Films with (110) faces and their calculated mean nearest-neighbour distance and surface energy

The following values are calculated, not measured: mean nearest-neighbour distance and surface energy for 8 films with (110) faces, obtained with PBE in GPAW.

```
crystal       crystal structure   film  mean nearest-neighbour distance (Å)  surface energy (J/m²)
Sc2BC2(110)              I4/mmm  4.7 Å                               1.7685                   1.22
Fe2CoCu(110)               Pmmm  8.3 Å                               2.4610                   1.98
W2Si3Ge(110)               P4mm  9.2 Å                               2.5355                   2.04
InP(110)            zinc blende  6.3 Å                               2.5552                   0.64
GaIr(110)             CsCl type  8.7 Å                               2.5907                   1.17
Li3Hg(110)                Fm-3m  6.9 Å                               2.7596                   0.61
RbNaICl(110)               P4mm  9.7 Å                               2.9530                   0.10
Sn(110)                I4_1/amd  4.2 Å                               2.9532                   0.42
```

The mean nearest-neighbour distance ranges from 1.7685 Å for Sc2BC2(110) to 2.9532 Å for Sn(110). Crystals with a larger mean nearest-neighbour distance tend to have a lower surface energy, although the trend is not strict. One departure from the trend: W2Si3Ge(110) has a larger mean nearest-neighbour distance than Sc2BC2(110) (2.5355 Å versus 1.7685 Å), while its surface energy is higher (2.04 J/m² versus 1.22 J/m²). For W2Si3Ge(110) the mean nearest-neighbour distance is 2.5355 Å, and for InP(110) it is 2.5552 Å, so the two are close. Their surface energies, however, are 2.04 J/m² and 0.64 J/m².